For 14 films with (100) faces, the work function, density of states near the Fermi level and surface energy were calculated with PBE, using VASP, and are collected in the following table.

| crystal | crystal structure | film | work function (eV) | DOS within 0.2 eV of the Fermi level (states/eV per atom) | surface energy (J/m²) |
|---|---|---|---|---|---|
| NiPtSi2(100) | Pmn2_1 | 5.2 Å | 4.659 | 0.472 | 1.528 |
| TaNbN(100) | P4/nmm | 7.9 Å | 3.640 | 0.726 | 2.349 |
| TaGa3(100) | I4/mmm | 5.8 Å | 4.429 | 0.673 | 1.472 |
| In4CuAg(100) | I422 | 6.9 Å | 3.998 | 0.444 | 0.449 |
| TiCu(100) | Pnma | 10.4 Å | 3.451 | 1.396 | 1.681 |
| FeCo(100) | Cmmm | 8.5 Å | 4.045 | 1.075 | 2.500 |
| Co3PdGe4(100) | C2/m | 11.6 Å | 4.553 | 0.751 | 1.708 |
| MgMnGe(100) | P4/nmm | 5.8 Å | 4.084 | 0.686 | 1.270 |
| LaRh2As2(100) | P4/nmm | 6.5 Å | 3.923 | 0.704 | 1.003 |
| TaW(100) | Cmmm | 6.5 Å | 4.023 | 1.536 | 3.542 |
| CaYAgGe(100) | C2/m | 16.6 Å | 2.887 | 0.631 | 0.621 |
| VWC(100) | Pmn2_1 | 4.4 Å | 4.176 | 1.152 | 3.411 |
| HfW(100) | Cmmm | 8.3 Å | 3.628 | 1.229 | 2.194 |
| Al2CoCuRu2(100) | Cmmm | 4.1 Å | 4.550 | 1.101 | 2.047 |

- The density of states near the Fermi level ranges from 0.444 states/eV per atom for In4CuAg(100) to 1.536 states/eV per atom for TaW(100).
- Where the surface energy is higher, the density of states near the Fermi level is mostly higher too.
- An exception is seen with TaNbN(100) and TiCu(100): TaNbN(100) has the higher surface energy (2.349 J/m² against 1.681 J/m²), yet its density of states near the Fermi level (0.726 states/eV per atom) is lower than that of TiCu(100) (1.396 states/eV per atom).